Crystals of space group P-6m2: bulk modulus, shear modulus, transverse speed of sound and maximum zone-centre phonon frequency without LO shift

The data cover 8 crystals of space group P-6m2. For each one the table gives the bulk modulus, shear modulus, transverse speed of sound and maximum zone-centre phonon frequency without LO shift. We calculated them with SevenNet-0, using SevenNet.

| crystal | bulk modulus (GPa) | shear modulus (GPa) | transverse speed of sound (km/s) | max. phonon at Γ, no LO shift (cm⁻¹) |
|---|---|---|---|---|
| NbIr6Mo | 307 | 74 | 2.0 | 151.23 |
| NbRh6Mo | 244 | 56 | 2.2 | 188.63 |
| NbCo6Mo | 235 | 52 | 2.3 | 254.53 |
| NbMoSiC | 233 | 56 | 2.8 | 525.83 |
| Fe2CoPd | 183 | 34 | 2.0 | 260.35 |
| Co3Pd | 175 | 59 | 2.5 | 300.81 |
| AlGaIn2O6 | 173 | 70 | 3.4 | 669.29 |
| Al5CuIr | 119 | 30 | 2.2 | 515.83 |

Series with one element going down a group: NbCo6Mo 2.3 km/s, NbRh6Mo 2.2 km/s, NbIr6Mo 2.0 km/s. Each step gives a lower value of transverse speed of sound. Sorting by maximum zone-centre phonon frequency without LO shift roughly sorts by transverse speed of sound too. Crystals with a higher maximum zone-centre phonon frequency without LO shift mostly have a higher transverse speed of sound. One exception is Fe2CoPd. It has a higher maximum zone-centre phonon frequency without LO shift than NbRh6Mo (260.35 cm⁻¹ against 188.63 cm⁻¹), but its transverse speed of sound is lower (2.0 km/s against 2.2 km/s). A similar maximum zone-centre phonon frequency without LO shift does not mean a similar transverse speed of sound. NbMoSiC and Al5CuIr have 525.83 cm⁻¹ and 515.83 cm⁻¹, but 2.8 km/s and 2.2 km/s.